# Table of crystals that contain yttrium with their minimum optical phonon frequency, density and maximum zone-centre phonon frequency without LO shift

This covers 16 crystals that contain yttrium. The minimum optical phonon frequency, density and maximum zone-centre phonon frequency without LO shift in the table were all obtained from PBEsol calculations in VASP 6.6.1.

| crystal | min. optical phonon at Γ (cm⁻¹) | density (g/cm³) | max. phonon at Γ, no LO shift (cm⁻¹) |
|---|---|---|---|
| YScV2O8 (I-4) | 155.9 | 4.587 | 824.0 |
| YGa3N4 (P3m1) | 53.1 | 5.717 | 719.0 |
| Y2Ga3N5 (Immm) | -333.3 | 6.539 | 644.8 |
| YScO3 (R3c) | 166.7 | 4.768 | 639.2 |
| Y2AlN3 (P-3m1) | 125.4 | 5.556 | 627.0 |
| YGaN2 (P-3m1) | -223.3 | 6.520 | 617.7 |
| Y2Sc3N5 (R-3m) | 101.7 | 5.120 | 603.2 |
| Y2ScGaN4 (C2/m) | -42.9 | 5.772 | 596.7 |
| Li2YInO4 (I-4m2) | 47.8 | 5.064 | 518.8 |
| YAuSO (P3m1) | -98.1 | 6.236 | 486.9 |
| YN (P6_3/mmc) | 119.5 | 5.102 | 437.3 |
| Y2Ni3S2 (R-3m) | -47.4 | 6.077 | 359.8 |
| Li3Y (Fm-3m) | 222.1 | 2.011 | 320.1 |
| YAlSe3 (R-3c) | -96.7 | 5.259 | 318.8 |
| Y3GaP4 (Pm-3m) | -91.5 | 4.486 | 304.4 |
| YCuTe2 (P3m1) | 70.8 | 6.256 | 184.2 |

Broadly, the crystals with a higher minimum optical phonon frequency are the ones with a lower density, though there are exceptions. Y2AlN3 and Y3GaP4 go against it. The minimum optical phonon frequency of Y2AlN3 is higher than that of Y3GaP4 (125.4 cm⁻¹ and -91.5 cm⁻¹), but the density of Y2AlN3 is higher: 5.556 g/cm³ compared with 4.486 g/cm³. Quick note on reading the table: a negative frequency there is really an imaginary one, and it means the structure is not stable in this form.